For 11 point defects in crystals that contain carbon I calculated distance to the site's neighbours and change in volume per atom with PET-OMat-S. The runs were done in UPET 0.3.1, and the results are in the table.

| crystal | crystal structure | defect | mean distance to neighbours (Å) | change in volume (%) |
|---|---|---|---|---|
| TaSiC2 | P3m1 | 11.1% B | 1.78 | −1.64 |
| NbSi2C3 | P3m1 | N-doped, cell of 24 atoms | 1.98 | −1.01 |
| Zr5C2N3 | R-3m | 20% Hf | 2.27 | −0.72 |
| Si7SnC8 | Cm | 6.25% N | 1.98 | −0.60 |
| ZrTa2C3 | C2/m | 25% Sc | 2.31 | −0.47 |
| SiC | Imm2 | N-doped, +2.25% biaxial strain in the (110) plane, cell of 32 atoms | 1.94 | −0.44 |
| Hf3Ta2C5 | Immm | 10% B | 2.30 | 0.92 |
| Nb2AlC | P6_3/mmc | In-doped, cell of 32 atoms | 3.05 | 1.14 |
| VC | rock salt | Sc-doped, cell of 32 atoms | 2.16 | 1.87 |
| Hf2SiC | Pmn2_1 | Bi-doped, cell of 32 atoms | 3.03 | 2.89 |
| Hf2TiCN2 | P3m1 | Cl-doped, cell of 24 atoms | 2.47 | 3.53 |

Sorting by distance to the site's neighbours roughly sorts by change in volume per atom as well, with a larger distance to the site's neighbours usually meaning a larger change in volume per atom. Zr5C2N3 with 20% Hf and N-doped SiC do not fit the tendency. The distance to the site's neighbours of Zr5C2N3 with 20% Hf is larger (2.27 Å against 1.94 Å), while its change in volume per atom is smaller (−0.72 % against −0.44 %).

Of all entries, Cl-doped Hf2TiCN2 has the largest change in volume per atom, at 3.53 %. TaSiC2 with 11.1% B has the smallest, at −1.64 %. For the 3 entries that contain hafnium, the average change in volume per atom comes to 2.45 %, and for the remainder to −0.23 %.